# Table of Young's modulus, mean nearest-neighbour distance, maximum zone-centre phonon frequency without LO shift and Debye temperature across crystals that contain gallium

The following table gives calculated Young's modulus, mean nearest-neighbour distance, maximum zone-centre phonon frequency without LO shift and Debye temperature for 8 crystals that contain gallium. The calculations used PET-OMat-S and were carried out in UPET.

| crystal | Young's modulus (GPa) | mean nearest-neighbour distance (Å) | max. phonon at Γ, no LO shift (cm⁻¹) | elastic Debye temperature (K) |
|---|---|---|---|---|
| AlGa2In2N5 (I-4m2) | 208 | 2.0043 | 678.04 | 523.80 |
| YSc8AlGa2N12 (C2/m) | 320 | 2.1946 | 641.63 | 768.12 |
| AlGa2SbAs2 (I-4m2) | 85 | 2.5344 | 345.75 | 300.25 |
| Ga5Sb2As2P (R3m) | 83 | 2.5026 | 334.56 | 288.85 |
| AlGaInSb3 (Imm2) | 59 | 2.7329 | 306.23 | 224.54 |
| TiGaRu2 (P4/mmm) | 233 | 2.6414 | 253.92 | 424.44 |
| HfNbGa4 (Pmmm) | 133 | 2.6473 | 249.07 | 311.54 |
| GaAs (NiAs type) | 33 | 2.7044 | 155.43 | 172.65 |

Of the crystals listed, YSc8AlGa2N12 has the highest Debye temperature (768.12 K) and GaAs has the lowest Debye temperature (172.65 K). Sorting by Young's modulus and by Debye temperature gives broadly similar orders, since crystals with a higher Young's modulus tend to have a higher Debye temperature.

A counterexample: TiGaRu2 (Young's modulus 233 GPa, Debye temperature 424.44 K) and AlGa2In2N5 (Young's modulus 208 GPa, Debye temperature 523.80 K). The Young's modulus of TiGaRu2 is higher, yet its Debye temperature is lower. For the 3 crystals that contain arsenic, the mean Debye temperature comes to 253.92 K. For all others it comes to 450.49 K.